Table of bulk modulus and density for crystals that contain gallium

The following table gathers 14 crystals that contain gallium, together with their bulk modulus and density as calculated at the SevenNet-l3i5 level in SevenNet.

| crystal | structure | bulk modulus (GPa) | density (g/cm³) |
|---|---|---|---|
| Al3GaPN3 | Pm | 140.5 | 3.6 |
| YGa3Cu4O8 | C2/m | 138.7 | 5.7 |
| Ga2CO | R3m | 131.2 | 5.4 |
| MnAlGaFeF10 | Cm | 84.4 | 3.6 |
| GaB2As3 | P3m1 | 81.3 | 5.4 |
| AlGaAsP | I2_12_12_1 | 72.7 | 3.8 |
| Al2Ga5InP8 | I-4 | 72.2 | 3.7 |
| Al2GaIn2P5 | R3m | 63.5 | 3.7 |
| Ga3In2As5 | C2 | 53.5 | 5.2 |
| Ga2In4As5P | Cm | 53.0 | 5.1 |
| AlGa3Sb2As2 | P-4m2 | 51.5 | 4.9 |
| AlGa2InSb2AsP | Cm | 51.4 | 4.8 |
| GaPd3BiS2 | R-3m | 47.4 | 8.2 |
| GaIn5Sb5P | Cm | 40.0 | 5.3 |

If you compare the density with the bulk modulus, you will not find a consistent pattern in this table. Averaged over the 7 crystals that contain aluminium, the density comes to 4.0 g/cm³, compared with 5.8 g/cm³ for the rest of the table. These results do not establish that every crystal listed can be made, and some of them exist only on paper.